This brief records the density, mean nearest-neighbour distance, density of states near the Fermi level and formation energy calculated for 10 crystals that contain thallium. All values came from LDA calculations run in SIESTA.

```
crystal,structure,density (g/cm³),mean nearest-neighbour distance (Å),DOS within 0.2 eV of the Fermi level (states/eV per atom),formation energy (eV/atom)
TlCo2S2,I4/mmm,7.8,2.38,0.80,-0.5316
TlNi2S2,I4/mmm,7.6,2.41,0.85,-0.4755
GaTlTeSe,P-3m1,6.8,2.65,0.12,-0.2087
InTlP2,P4/mmm,7.1,2.65,0.37,0.1968
InTlAs2,P4/mmm,8.2,2.87,0.39,0.1010
TlP,CsCl type,9.1,3.03,0.61,0.5090
TlAs,CsCl type,10.0,3.11,0.60,0.2842
InTlBi2,P4/mmm,10.6,3.29,0.50,0.0321
Tl2BiSb,P4/mmm,10.6,3.31,0.45,0.0257
TlBi,CsCl type,11.9,3.35,0.59,0.0681
```

Of all entries, TlBi gave the highest density (11.9 g/cm³) and GaTlTeSe the lowest (6.8 g/cm³). A higher density tended to go with a larger mean nearest-neighbour distance. An exception appeared between TlCo2S2 and GaTlTeSe. The density was 7.8 g/cm³ for TlCo2S2 and 6.8 g/cm³ for GaTlTeSe, but the mean nearest-neighbour distance was 2.38 Å and 2.65 Å, so the mean nearest-neighbour distance of TlCo2S2 was smaller. The 3 crystals that contain bismuth had a mean density of 11.0 g/cm³. The others had a mean of 8.1 g/cm³.